# Computed density, mean nearest-neighbour distance and density of states near the Fermi level of crystals of three elements

For 11 crystals of three elements, I calculated the density, mean nearest-neighbour distance and density of states near the Fermi level with LDA, using GPAW. The values are collected below.

| crystal | structure | density (g/cm³) | mean nearest-neighbour distance (Å) | DOS within 0.2 eV of the Fermi level (states/eV per atom) |
|---|---|---|---|---|
| ZrHfC2 | I4_1/amd | 10.0 | 2.295 | 0.14 |
| Pd2GeSn | Pmn2_1 | 9.9 | 2.542 | 0.23 |
| NbBiCl | P3m1 | 8.4 | 2.654 | 0.57 |
| TaNbSi4 | F222 | 7.5 | 2.530 | 0.31 |
| TiNb2C3 | Immm | 7.2 | 2.170 | 0.32 |
| Ca2CdPd2 | Immm | 6.4 | 2.774 | 0.41 |
| Ti2TaAl3 | P4/mmm | 6.4 | 2.765 | 0.70 |
| Zn3GeTe | Pmmm | 6.3 | 2.505 | 0.32 |
| KCu2Se2 | I4/mmm | 5.5 | 2.590 | 0.50 |
| TiNbSi4 | F222 | 5.1 | 2.521 | 0.25 |
| SiGe2C | P-4m2 | 4.8 | 2.129 | 0.07 |

There is a general tendency for the mean nearest-neighbour distance to be larger in crystals whose density of states near the Fermi level is higher, with some departures. One departure from the trend: TiNb2C3 has a higher density of states near the Fermi level than Pd2GeSn (0.32 states/eV per atom versus 0.23 states/eV per atom), while its mean nearest-neighbour distance is smaller (2.170 Å versus 2.542 Å).

At the upper end of the density of states near the Fermi level values is Ti2TaAl3 with 0.70 states/eV per atom. At the lower end is SiGe2C with 0.07 states/eV per atom. A mean density of states near the Fermi level of 0.18 states/eV per atom is found for the 3 crystals that contain carbon, compared with 0.41 states/eV per atom for the remainder.